## Crystals of space group R3: calculated lattice parameter a and band gap

For 13 crystals of space group R3, the following table gives the lattice parameter a and band gap. These values come from calculations with HSE06, carried out in the unnamed plane-wave code.

```
crystal,a (Å),band gap (eV)
Mg2HfTiO6,5.179,5.6
Gd3GaO6,5.670,5.4
Zn4Si3GeO12,4.882,5.2
TiZn2SnO6,5.188,4.5
HfZn2SnO6,5.313,4.3
LiTa2AgO6,5.381,4.0
LiTaNbAgO6,5.373,3.8
LiNb2AgO6,5.384,3.8
TiZn2PbO6,5.251,3.4
ZnCdSn2O6,5.390,2.8
Li2TaNbSe6,6.588,1.3
Mg2HfGeSe6,6.679,0.7
Mg2TiGeSe6,6.564,0.4
```

- As a tendency, the crystals whose band gap is larger show a smaller lattice parameter a, even if a few do not fit.
- Gd3GaO6 and TiZn2PbO6 run against this tendency. Gd3GaO6 has the larger band gap (5.4 eV against 3.4 eV), while its lattice parameter a of 5.670 Å is larger than the 5.251 Å of TiZn2PbO6.
- Of all the crystals in the table, Mg2HfGeSe6 has the largest lattice parameter a, at 6.679 Å, whereas Zn4Si3GeO12 has the smallest lattice parameter a, at 4.882 Å.